The table below lists the density of states near the Fermi level and Fermi velocity of 8 crystals that contain titanium, calculated with LDA in Quantum ESPRESSO. The crystal structures had been relaxed with PBE before these calculations. The mean atomic mass requires no calculation beyond the formula itself.

```
crystal,structure,DOS within 0.2 eV of the Fermi level (states/eV per atom),mean Fermi velocity (×10⁵ m/s),mean atomic mass (u)
TiCrN2,P4/mmm,0.510,4.1,32
Ti2C,R-3m,0.637,2.9,36
TiNbCN,R3m,0.355,6.2,42
Ti2Ge,R-3m,0.617,1.9,56
TiTaN2,R-3m,0.432,7.9,64
TiWN2,R-3m,0.537,6.0,65
TiCd,P4/nmm,0.622,3.6,80
TiW,P2_1/m,1.243,3.2,116
```

At the upper end of the Fermi velocity values is TiTaN2 with 7.9 ×10⁵ m/s. At the lower end is Ti2Ge with 1.9 ×10⁵ m/s. There is a general tendency for the density of states near the Fermi level to be lower in crystals whose Fermi velocity is higher, with some departures.

Compare TiW with Ti2Ge. The Fermi velocity is 3.2 ×10⁵ m/s for TiW and 1.9 ×10⁵ m/s for Ti2Ge, so it is higher for TiW, yet the density of states near the Fermi level of TiW, 1.243 states/eV per atom, is higher than the 0.617 states/eV per atom of Ti2Ge. The 4 crystals that contain nitrogen have a mean Fermi velocity of 6.0 ×10⁵ m/s, against 2.9 ×10⁵ m/s for the others.